### Densities of states near the Fermi level across a set of crystals of space group P4/mmm

For 12 crystals of space group P4/mmm, the table gives the densities of states near the Fermi level obtained from LDA calculations in VASP. The crystal structures had been relaxed with PBEsol before these calculations. The column of mean atomic mass needs no calculation, since it follows from the formula.

| crystal | mean atomic mass (u) | DOS within 0.2 eV of the Fermi level (states/eV per atom) |
|---|---|---|
| TiNbC2 | 41 | 0.32 |
| Al4CuIr | 61 | 0.40 |
| ZrHfN2 | 74 | 0.31 |
| NiW | 121 | 0.92 |
| RbZr2PCl6 | 51 | 1.22 |
| LiLaIn6 | 104 | 0.50 |
| TaNbP8 | 52 | 0.35 |
| Sr2VCoO6 | 38 | 0.43 |
| TiVC2 | 31 | 0.42 |
| ZrNbO4 | 41 | 0.71 |
| ZnCdPt2 | 142 | 0.23 |
| CdHg3Te3Se | 147 | 0.51 |

At 1.22 states/eV per atom, the density of states near the Fermi level of RbZr2PCl6 is the highest in the set. That of ZnCdPt2, 0.23 states/eV per atom, is the lowest. Between the density of states near the Fermi level and the mean atomic mass, no clear relation can be seen in these results. Averaged over the 3 crystals that contain zirconium, the density of states near the Fermi level comes to 0.75 states/eV per atom. For the others the mean is 0.45 states/eV per atom.